**Point defects in crystals that contain phosphorus: defect formation energy and outward shift of the neighbours**

The table below lists the defect formation energy and outward shift of the neighbours of 9 point defects in crystals that contain phosphorus, calculated at the MACE-MPA-0 level with MACE 0.3.16.

| crystal | crystal structure | defect | defect formation energy (eV) | mean outward shift of neighbours (Å) |
|---|---|---|---|---|
| Al4AsP3 | R3m | As vacancy, cell of 31 atoms | 3.2 | −0.3 |
| Al3As2P | I-4m2 | Al vacancy (next to 4 As), cell of 29 atoms | 3.5 | −0.3 |
| Al8As5P3 | Cm | Al vacancy (site 1 of 8), cell of 31 atoms | 3.7 | −0.3 |
| GaInBP3 | P3m1 | Ga vacancy, cell of 23 atoms | 2.2 | −0.2 |
| K3NdP2O8 | P2_1/m | O vacancy (site 3 of 6), cell of 27 atoms | 5.2 | −0.2 |
| B6P | R-3m | B-on-P antisite, cell of 28 atoms | 1.9 | −0.1 |
| Nb3P2C | R32 | P vacancy, cell of 23 atoms | 2.7 | 0.0 |
| Ga6AsP5 | P3m1 | Ga-on-P antisite (site 3 of 5), cell of 36 atoms | 1.5 | 0.0 |
| GaInAsP | I2_12_12_1 | Ga-on-P antisite, cell of 32 atoms | 1.3 | 0.1 |

- For defect formation energy, the extremes are the O vacancy in K3NdP2O8 at 5.2 eV and the Ga-on-P antisite in GaInAsP at 1.3 eV, the former being the highest and the latter the lowest in the table.
- There is a general tendency for the defect formation energy to be lower where the outward shift of the neighbours is larger.
- The O vacancy in K3NdP2O8 and the As vacancy in Al4AsP3 are an exception: the outward shift of the neighbours of the O vacancy in K3NdP2O8 is larger (−0.2 Å against −0.3 Å), but its defect formation energy of 5.2 eV is higher than that of the As vacancy in Al4AsP3 (3.2 eV).
- Splitting the table, the 3 crystals that contain gallium give a mean defect formation energy of 1.7 eV and the others 3.4 eV.

The defects carry no charge, and the energies quoted assume atoms are exchanged with the pure elements.